### Basal-plane product of resistivity and mean free path and elastic constant C13 of crystals that contain silver, computed values

All basal-plane product of resistivity and mean free path and elastic constant C13 values for the 15 crystals that contain silver below were calculated in the unnamed code at the r2SCAN level.

```
crystal  structure  basal-plane product of resistivity and mean free path (×10⁻¹⁶ Ω m²)  C13 (GPa)
Cu2AgRh       P3m1                                                                  6.5        105
TiGa2Ag      I-4m2                                                                 12.3         77
Cu2AgRu       P3m1                                                                  6.0        102
AlCuAg2      I-4m2                                                                  7.9        105
AlAg          R-3m                                                                  8.1         64
AlCuAg2       P3m1                                                                  9.7         79
TiAl2Ag     P4/mmm                                                                 16.8         90
AlCuAg        P3m1                                                                  9.0         73
Cu2AgIr     P4/mmm                                                                  7.7        173
NiAgIr2     P4/mmm                                                                  5.1        200
Al2CuAg       P3m1                                                                 11.4         75
Ag2RhIr       P3m1                                                                  6.7        105
CuAgRu        P3m1                                                                  6.0        104
Ga3Ag2       P-3m1                                                                  9.8         62
InCuAg2      I-4m2                                                                  8.7         99
```

The basal-plane product of resistivity and mean free path is largest for TiAl2Ag, at 16.8 ×10⁻¹⁶ Ω m², and smallest for NiAgIr2, at 5.1 ×10⁻¹⁶ Ω m². In general, a larger basal-plane product of resistivity and mean free path goes along with a lower elastic constant C13 in this set. TiAl2Ag and AlAg go against this: TiAl2Ag has the larger basal-plane product of resistivity and mean free path of the two (16.8 ×10⁻¹⁶ Ω m² against 8.1 ×10⁻¹⁶ Ω m²), yet its elastic constant C13 is higher (90 GPa against 64 GPa). Taken separately, the 3 crystals that contain iridium average 6.5 ×10⁻¹⁶ Ω m² in basal-plane product of resistivity and mean free path, and the rest average 9.3 ×10⁻¹⁶ Ω m².